Take 15 crystals that contain scandium. Their mean nearest-neighbour distance and density were worked out with PET-OMat-S in UPET, and that is what the table shows. The mean atomic mass isn't a result of the calculations. It follows directly from the formula.

```
crystal       structure  mean nearest-neighbour distance (Å)  density (g/cm³)  mean atomic mass (u)
NaScF4              P-6                                2.192             3.61                    24
ScIn3N4              Pm                                2.148             5.88                    56
Sc3MnS4           Pm-3m                                2.602             3.75                    40
Sc2SiGeO7            Cm                                1.764             3.70                    28
Sc2AlGaN4          P2/m                                2.143             4.88                    30
MgScAg2         Heusler                                2.927             6.13                    71
Sc3AlInN5          I4mm                                2.144             5.07                    35
Sc2MnFeO6         Fm-3m                                2.026             4.66                    30
Sc2AlInN4          P3m1                                2.040             4.29                    36
ScAlAg2         Heusler                                2.859             6.64                    72
Sc2ZnAl         Heusler                                2.921             3.94                    46
NaSc3HgSbAs3        R3m                                2.731             4.47                    78
La3ScAl2O9       P4/mmm                                2.076             6.13                    44
ScZr5GaTe2         Amm2                                2.856             6.95                    92
Sc6GaTe2          P-62m                                2.894             4.84                    66
```

The mean nearest-neighbour distance and the mean atomic mass go the same way on the whole, in that the larger the one, the higher the other, as a rule rather than without fail. The tendency does not hold for every pair. NaScF4 has the larger mean nearest-neighbour distance (2.192 Å against 2.040 Å for Sc2AlInN4), yet its mean atomic mass of 24 u is lower than that of Sc2AlInN4, at 36 u. If you run down the column, MgScAg2 has the largest mean nearest-neighbour distance at 2.927 Å, and Sc2SiGeO7 has the smallest at 1.764 Å.

Calculations like these can't show whether every one of these crystals can be made, and some are known only on paper.